This table lists 9 iridium-doped crystals together with their change in volume per atom and substitution energy, each computed with PET-OMAD-S as implemented in UPET.

```
crystal    crystal structure                                                                defect  change in volume (%)  substitution energy (eV)
In2Pt           antifluorite                                            Ir-doped, cell of 24 atoms                 -0.20                       1.0
RuO2                P4_2/mnm                                            Ir-doped, cell of 24 atoms                  0.28                       0.7
Co3RhSi4                  R3  Ir-doped, +1.6% biaxial strain in the (0001) plane, cell of 32 atoms                  0.15                       0.3
Pt                       fcc                                            Ir-doped, cell of 27 atoms                 -0.28                       0.2
NiRuGe2               Pmn2_1                                            Ir-doped, cell of 32 atoms                  0.26                       0.0
ZrPtSi2               Pmn2_1                                            Ir-doped, cell of 32 atoms                 -0.19                      -0.1
AgOsS3                   R3c                                            Ir-doped, cell of 30 atoms                  0.18                      -0.4
Ga4CuRu                 Pmmm                                            Ir-doped, cell of 24 atoms                 -0.12                      -0.5
Al2NiAgRu               I4mm                                            Ir-doped, cell of 25 atoms                  0.16                      -0.8
```

Within this set, the change in volume per atom shows no evident dependence on the substitution energy.